We calculated the elastic constant C33 and maximum zone-centre phonon frequency without LO shift of 12 crystals of space group I-4m2 with SevenNet-0 in SevenNet, and the table summarizes the results.

```
crystal,C33 (GPa),"max. phonon at Γ, no LO shift (cm⁻¹)"
Hg3Se2S,51.18,210.7
Cd3Se2S,57.33,238.7
Zn3Se2S,80.90,263.3
Mg3Te2Se,51.53,273.4
TiAl2Ag,119.87,284.2
TiAl2Ir,189.90,292.8
NbAl2Ru,239.70,294.3
GaIn4As2P3,85.86,304.8
TaSi4Ge5,133.16,341.4
ZrCoRuSi2,290.95,463.4
LuTaSiGeO8,430.23,884.8
HfSi2SnO8,438.00,966.8
```

The elastic constant C33 ranges from 51.18 GPa for Hg3Se2S to 438.00 GPa for HfSi2SnO8. Crystals with a higher elastic constant C33 mostly have a higher maximum zone-centre phonon frequency without LO shift as well, though this is a tendency and not a strict rule. Compare TiAl2Ir with GaIn4As2P3. Although TiAl2Ir has the higher elastic constant C33 (189.90 GPa versus 85.86 GPa), its maximum zone-centre phonon frequency without LO shift of 292.8 cm⁻¹ is lower than the 304.8 cm⁻¹ of GaIn4As2P3.